**Crystals of three elements: effective electron mass and band gap**

Effective electron mass and band gap were calculated for 10 crystals of three elements with RPBE in VASP and are collected below. Geometry from a prior relaxation with PBE. Mean atomic mass: taken from the formula, not computed.

```
crystal,mean atomic mass (u),electron mass (mₑ),band gap (eV)
NaReO4 (I4_1/a),45.53,3.19,3.8
AgReO4 (I4_1/a),59.68,1.08,2.5
ZrHf3O8 (C2/c),62.89,0.92,4.5
LiNbO3 (R-3c),29.57,0.58,2.4
AlPO4 (P3_221),20.33,0.52,5.7
Hf2GeN4 (P2_1/m),69.38,0.42,1.5
HfZnO3 (Cm),58.37,0.39,2.9
HfCdO3 (Cm),67.78,0.35,2.2
Al6AsP5 (P31m),32.64,0.33,2.0
HfGeO4 (P-4m2),52.52,0.24,1.0
```

Where the band gap is larger, the effective electron mass is mostly larger too. Counterexample: band gap of AlPO4 is larger than that of AgReO4 (5.7 eV, 2.5 eV), yet the effective electron mass of AlPO4 is smaller (0.52 mₑ, 1.08 mₑ). The largest effective electron mass belongs to NaReO4 (3.19 mₑ) and the smallest to HfGeO4 (0.24 mₑ).